**Computed volume per atom, minimum direct gap and effective hole mass of crystals of three elements**

Using the unnamed code with PBE+D3(BJ), we calculated the volume per atom, minimum direct gap and effective hole mass of 6 crystals of three elements. Here are the numbers.

| crystal | structure | volume per atom (Å³) | minimum direct gap (eV) | hole mass (mₑ) |
|---|---|---|---|---|
| GaIn3Se4 | Cm | 28.1 | 0.324 | 0.118 |
| Al2SbAs | P3m1 | 25.8 | 0.370 | 0.236 |
| Hf2Se3S | C2/m | 23.8 | 0.393 | 0.307 |
| Ga4GeS8 | C2/m | 20.8 | 0.729 | 1.159 |
| Al8Se7S | Cm | 24.1 | 1.269 | 0.440 |
| SiGeN2 | P3m1 | 13.2 | 1.462 | 0.524 |

As a rule of thumb for this table, the larger the volume per atom, the smaller the effective hole mass, although the trend is not strict. One exception is Ga4GeS8 compared with SiGeN2: Ga4GeS8 has the larger volume per atom of the two (20.8 Å³ against 13.2 Å³), yet its effective hole mass is larger (1.159 mₑ against 0.524 mₑ).